This table brings together the density and density of states near the Fermi level of 9 crystals of space group P3m1 that contain tin. The numbers come from calculations with PBEsol in VASP.

| crystal | density (g/cm³) | DOS within 0.2 eV of the Fermi level (states/eV per atom) |
|---|---|---|
| CuAgSn3 | 7.88 | 0.41 |
| Ge2SnPb2C | 7.76 | 0.38 |
| InCuAgSn | 8.07 | 0.38 |
| Si2SnPbC2 | 6.52 | 0.32 |
| Al2Cu2Au3Sn2 | 10.26 | 0.32 |
| ZrSi3SnC3 | 4.76 | 0.29 |
| Ge4SnC | 5.58 | 0.19 |
| Si5Ge2Sn | 3.79 | 0.13 |
| Si4GeSn3 | 4.41 | 0.03 |

Among these crystals, Al2Cu2Au3Sn2 has the highest density, at 10.26 g/cm³, while Si5Ge2Sn has the lowest density, at 3.79 g/cm³. The density of states near the Fermi level and the density follow each other fairly well. A higher density of states near the Fermi level usually means a higher density. Not every crystal fits, though. CuAgSn3 has a density of states near the Fermi level of 0.41 states/eV per atom against 0.32 states/eV per atom for Al2Cu2Au3Sn2, but its density, at 7.88 g/cm³, is lower than the 10.26 g/cm³ of Al2Cu2Au3Sn2. Splitting the table helps here: crystals that contain copper (3 of them) average 8.74 g/cm³ in density, the remaining ones 5.47 g/cm³.